This table gives calculated density of states near the Fermi level and work function for 12 films that contain titanium. The method is PBEsol, and the calculations were done in VASP.

```
crystal              crystal structure                     film  DOS within 0.2 eV of the Fermi level (states/eV per atom)  work function (eV)
TiPt(001)                         Pmma                    9.6 Å                                                       1.11               3.934
TiVFe2(110)                     P4/mmm                    6.1 Å                                                       0.93               4.574
TiB(010)                          Pnma                    4.6 Å                                                       0.88               3.858
TiTaSi2(010)                     P-6m2                    5.8 Å                                                       0.78               3.530
ZrHfTi2N2(100)                    Cmmm                    3.5 Å                                                       0.76               3.828
HfTi2V2N5(001)                    Immm                   22.4 Å                                                       0.63               3.080
TiNbN2(10-10)                    P-3m1                    5.0 Å                                                       0.62               4.111
Ti3Mn3Rh3Ge2Sn(110)                  –  13 Å, Sn at the surface                                                       0.56               4.351
TiPtSi2(010)                    Pmn2_1                   10.9 Å                                                       0.55               4.159
TiWO4(100)                        Cmmm                   13.3 Å                                                       0.49               4.825
ZrTiMo2C4(010)                    C2/m                    4.6 Å                                                       0.43               4.054
LiTiO2(11-20)                     R-3m                    8.6 Å                                                       0.38               2.882
```

The density of states near the Fermi level ranges from 0.38 states/eV per atom for LiTiO2(11-20) to 1.11 states/eV per atom for TiPt(001). The work function and the density of states near the Fermi level show no clear relation in this table.